Maximum zone-centre phonon frequency without LO shift and lattice parameter a of crystals of space group I4/mmm

The table lists maximum zone-centre phonon frequency without LO shift and lattice parameter a for 9 crystals of space group I4/mmm. All values were calculated at the HISS level with the unnamed plane-wave code.

```
crystal  max. phonon at Γ, no LO shift (cm⁻¹)   a (Å)
WSi2                                      462  3.1932
Zr3C2N                                    635  3.2826
SiPb2O4                                   740  3.6628
Bi2SeO2                                   450  3.8586
Ba2GeO4                                   572  3.9574
Zr3Ag                                     193  4.3027
Zr3Sn                                     219  4.3414
Zr3In                                     221  4.3570
MgZr3                                     265  4.4393
```

Maximum zone-centre phonon frequency without LO shift: maximum 740 cm⁻¹ for SiPb2O4, minimum 193 cm⁻¹ for Zr3Ag. In most cases, the larger the lattice parameter a, the lower the maximum zone-centre phonon frequency without LO shift. MgZr3 departs from the tendency relative to Zr3Ag: lattice parameter a 4.4393 Å against 4.3027 Å, maximum zone-centre phonon frequency without LO shift 265 cm⁻¹ against 193 cm⁻¹. Its maximum zone-centre phonon frequency without LO shift is thus higher although its lattice parameter a is larger. A further exception is SiPb2O4, which has the larger lattice parameter a (3.6628 Å against 3.1932 Å for WSi2), yet its maximum zone-centre phonon frequency without LO shift is higher than that of WSi2 (740 cm⁻¹ against 462 cm⁻¹). For the 3 entries that contain oxygen, the mean maximum zone-centre phonon frequency without LO shift is 587 cm⁻¹. It is 332 cm⁻¹ for all other entries.